Films with (11-20) faces: electron affinity, minimum direct gap and ionisation energy

The table lists the electron affinity, minimum direct gap and ionisation energy of 8 films with (11-20) faces. All values were calculated with r2SCAN in the unnamed plane-wave code.

```
crystal           crystal structure             film  electron affinity (eV)  minimum direct gap (eV)  ionisation energy (eV)
Ga2CO(11-20)                    R3m            4.9 Å                     4.8                     0.45                   5.077
PbTe(11-20)               NiAs type           13.5 Å                     3.8                     1.04                   4.594
Si2GeSn(11-20)                  R3m  8.3 Å, H-capped                     3.3                     1.43                   4.706
GaAlN2(11-20)                   R3m            4.7 Å                     3.7                     1.80                   5.495
AlGa3InP5(11-20)                R3m            7.8 Å                     4.1                     1.90                   5.675
Cd2PCl(11-20)                   R3m            4.3 Å                     3.6                     2.73                   5.847
NaAlO2(11-20)                  R-3m            4.3 Å                     2.0                     2.96                   4.921
Al2O3(11-20)                    R-3            7.2 Å                     3.2                     4.34                   7.555
```

Of all crystals listed, Ga2CO(11-20) has the largest electron affinity (4.8 eV). NaAlO2(11-20) has the smallest electron affinity (2.0 eV). Crystals with a larger electron affinity tend to have a smaller minimum direct gap. The trend is not strict. AlGa3InP5(11-20) and Si2GeSn(11-20) run against this trend. AlGa3InP5(11-20) has the larger electron affinity (4.1 eV against 3.3 eV). Yet its minimum direct gap is larger, at 1.90 eV against 1.43 eV.